Calculations with r2SCAN+rVV10, run in VASP 6.6.1, supply the densities of states near the Fermi level of the 10 crystals that contain titanium in the table. All calculations start from structures that r2SCAN had already relaxed. We derive the mean atomic mass from the formula rather than from the calculations.

| crystal | mean atomic mass (u) | DOS within 0.2 eV of the Fermi level (states/eV per atom) |
|---|---|---|
| TiWO4 (I-4m2) | 49 | 0.3 |
| TiTaSi4 (F222) | 57 | 0.2 |
| Ti2Nb2Cu5Ag (P4mm) | 71 | 0.6 |
| TiTa2Ru3 (P4/mmm) | 119 | 0.9 |
| TiNbSiGe (Pmm2) | 60 | 0.5 |
| TiSi2 (Cmcm) | 35 | 0.2 |
| TiMo (Pmm2) | 72 | 1.0 |
| ZrTiS4 (R-3m) | 45 | 0.4 |
| Hf2TiMoSi4 (Pm) | 77 | 0.5 |
| TiTaCN (P4/mmm) | 64 | 0.3 |

A higher density of states near the Fermi level usually goes with a higher mean atomic mass, although the trend is not strict. Compare ZrTiS4 with TiTaSi4: the density of states near the Fermi level of ZrTiS4, 0.4 states/eV per atom, exceeds that of TiTaSi4, 0.2 states/eV per atom, yet the mean atomic mass of ZrTiS4, 45 u, is lower than the 57 u of TiTaSi4. Some of these crystals exist only on paper, and calculations of this kind do not show whether all of them can be made.